Minimum direct gap and electron affinity across films that contain tellurium

The table below has 20 films that contain tellurium in it. The columns are minimum direct gap and electron affinity. None of it is measured. It all comes from HSE06@PBE runs in GPAW 26.7.0. We didn't relax the structures in this step. They'd been relaxed with PBEsol before.

| crystal | crystal structure | film | minimum direct gap (eV) | electron affinity (eV) |
|---|---|---|---|---|
| K4TeSe(11-20) | R-3m | 8.3 Å | 2.4 | 1.91 |
| Zn2Te3O8(001) | C2/c | 5.8 Å | 4.9 | 2.18 |
| CsInTe3(010) | P2_1/c | 6.6 Å | 2.5 | 2.55 |
| ZnBe2CdTe3Se(010) | Cm | 4.1 Å | 3.4 | 2.63 |
| NaSbTeSe(11-20) | R3m | 4.2 Å | 2.4 | 2.65 |
| Cd3Te2Se(100) | Imm2 | 4.5 Å | 2.7 | 3.21 |
| Zn2CdTe3(100) | I-4m2 | 11.0 Å | 2.3 | 3.28 |
| Zn5Te4Se(100) | I-4 | 4.7 Å | 2.8 | 3.32 |
| ZnCdTe2(110) | I-42d | 6.7 Å | 2.4 | 3.40 |
| Zn4TeSe3(10-10) | – | 14 Å, Te at the surface | 1.9 | 3.48 |
| MgCd2Te3(010) | Imm2 | 6.9 Å | 2.5 | 3.48 |
| Pb2TeSe(11-20) | R-3m | 8.9 Å | 1.4 | 3.60 |
| Pb5Te2Se3(100) | C2/m | 12.7 Å | 1.4 | 3.70 |
| SnPbTe2(11-20) | R-3m | 9.0 Å | 1.0 | 3.72 |
| Ge2SnTe2Se(11-20) | P3m1 | 4.2 Å | 1.1 | 3.77 |
| Ge4Te2SeS(010) | Cm | 6.0 Å | 1.2 | 3.98 |
| Ge2TeS(11-20) | R3m | 6.0 Å | 1.1 | 3.99 |
| YAgTe2(100) | P-42_1m | 10.4 Å | 1.3 | 4.29 |
| In2TeS(110) | Pmn2_1 | 7.8 Å | 1.3 | 4.47 |
| RuTe2(010) | Pnnm | 6.4 Å | 0.5 | 4.75 |

For the minimum direct gap, the two ends are Zn2Te3O8(001) at 4.9 eV and RuTe2(010) at 0.5 eV. Now compare the minimum direct gap with the electron affinity. A larger minimum direct gap mostly comes with a smaller electron affinity.

But look at Zn5Te4Se(100) and K4TeSe(11-20). Zn5Te4Se(100) has the larger minimum direct gap, 2.8 eV against 2.4 eV. Yet its electron affinity is larger: 3.32 eV against 1.91 eV. Put In2TeS(110) and SnPbTe2(11-20) side by side as well. Minimum direct gap: 1.3 eV for In2TeS(110), 1.0 eV for SnPbTe2(11-20). So In2TeS(110) is the one with the larger minimum direct gap. Electron affinity: 4.47 eV for In2TeS(110), 3.72 eV for SnPbTe2(11-20). Here the electron affinity of In2TeS(110) is the larger one.